## Minimum direct gap and effective electron mass of crystals of three elements

For 14 crystals of three elements we computed the minimum direct gap and effective electron mass with PBEsol in FLEUR MaX-R8.1, and the results are collected in the table. We did not relax the structures with the same method. They had been relaxed with r2SCAN before these calculations.

| crystal | minimum direct gap (eV) | electron mass (mₑ) |
|---|---|---|
| ZrCoBi (half-Heusler) | 1.72 | 1.66 |
| Al3GaOs2 (C2) | 0.93 | 0.54 |
| Hf2GeO6 (Immm) | 1.07 | 0.49 |
| BaPtS3 (P6_3/mmc) | 0.88 | 0.39 |
| ZnBeTe2 (P3m1) | 1.77 | 0.35 |
| CaMgS2 (P4/mmm) | 2.18 | 0.33 |
| NaLi2P (Heusler) | 2.33 | 0.31 |
| HfGeO3 (cubic perovskite) | 1.81 | 0.27 |
| HfSnO3 (cubic perovskite) | 1.69 | 0.24 |
| NbRhGe (half-Heusler) | 0.98 | 0.20 |
| Ag3SBr (R3) | 0.86 | 0.19 |
| CsCdBr3 (cubic perovskite) | 1.01 | 0.14 |
| Zn3SeS2 (I-4m2) | 1.64 | 0.14 |
| AgGaS2 (I-42d) | 0.98 | 0.14 |

We looked for a trend between the effective electron mass and the minimum direct gap here and found none worth stating.